Calculated maximum atomic spin moment and density of states near the Fermi level for crystals of three elements

The table below lists the maximum atomic spin moment and density of states near the Fermi level of 12 crystals of three elements, calculated with r2SCAN in VASP. Prior to these calculations, the geometries were relaxed using another method, PBEsol. No calculation is needed for the mean atomic mass, which is fixed by the formula of each crystal.

```
crystal            mean atomic mass (u)  max. spin moment of an atom (μB)  DOS within 0.2 eV of the Fermi level (states/eV per atom)
MnPdGe (P-62m)                    78.00                              3.74                                                       0.29
GdCo2Ge2 (I4/mmm)                 84.08                              6.82                                                       0.54
Fe2CoPt (Cmcm)                    91.43                              3.01                                                       0.62
CeAlSn (I4_1md)                   95.27                              0.96                                                       1.72
CsNdTe2 (R-3m)                   133.09                              2.95                                                       1.23
MnW2B2 (P4/mbm)                   88.85                              2.47                                                       0.33
LaGdSi4 (I-4m2)                   68.08                              6.80                                                       0.50
NiCuIr (P3m1)                    104.82                              0.71                                                       0.78
Mn2Ni5Pt (Pmmm)                   74.80                              3.64                                                       0.51
CoCuPd (P-3m1)                    76.30                              2.02                                                       0.77
Co2RhIr (P2/m)                   103.25                              2.14                                                       0.96
CoNiCu (Imm2)                     60.39                              1.92                                                       0.94
```

In terms of maximum atomic spin moment, GdCo2Ge2 comes out on top with 6.82 μB, and NiCuIr at the bottom with 0.71 μB. Where a crystal has a larger maximum atomic spin moment than another, its density of states near the Fermi level is in most cases lower. An exception is found for GdCo2Ge2 and MnW2B2: GdCo2Ge2 has the larger maximum atomic spin moment of the two (6.82 μB against 2.47 μB), yet its density of states near the Fermi level is higher (0.54 states/eV per atom against 0.33 states/eV per atom).